Computed surface energy and mean nearest-neighbour distance for selected films with (110) faces

Using GPAW with PBEsol, the surface energy and mean nearest-neighbour distance were calculated for each of 12 films with (110) faces, and the table records the results.

```
crystal            crystal structure    film  surface energy (J/m²)  mean nearest-neighbour distance (Å)
AlRu2Mo(110)                 Heusler   8.6 Å                    2.4                               2.5328
Cu(110)                          fcc   8.9 Å                    1.9                               2.4682
NiCu3(110)                      Pmmm   6.1 Å                    1.8                               2.4667
TiCu2Au(110)                  P4/mmm   4.5 Å                    1.5                               2.5452
NiRu2Si2Ge(110)               P4/mmm   6.3 Å                    1.3                               2.4476
ScS(110)                   rock salt   9.1 Å                    1.2                               2.5095
InAs(110)                zinc blende  12.9 Å                    0.6                               2.6182
SiTe2(110)                     I-42d  20.0 Å                    0.5                               2.4888
Ba3Sr(110)                     Fm-3m   3.4 Å                    0.4                               4.1794
GeSnTe2(110)                  P4/mmm  15.3 Å                    0.2                               2.9116
ZrWTe8(110)                     P422   9.1 Å                    0.2                               2.7985
Cs2Ga2Br3Cl3(110)               Fmm2  11.3 Å                    0.2                               2.6419
```

- As a rule, though not without exceptions, the crystals with the larger mean nearest-neighbour distance were those with the lower surface energy.
- Comparing AlRu2Mo(110) with NiRu2Si2Ge(110) gave a counterexample. The mean nearest-neighbour distance of AlRu2Mo(110), 2.5328 Å, was larger than that of NiRu2Si2Ge(110), 2.4476 Å, whereas its surface energy, 2.4 J/m², was higher than the 1.3 J/m² found for NiRu2Si2Ge(110).
- For the 3 entries that contain copper, the mean surface energy came to 1.7 J/m², whereas the other entries gave 0.8 J/m².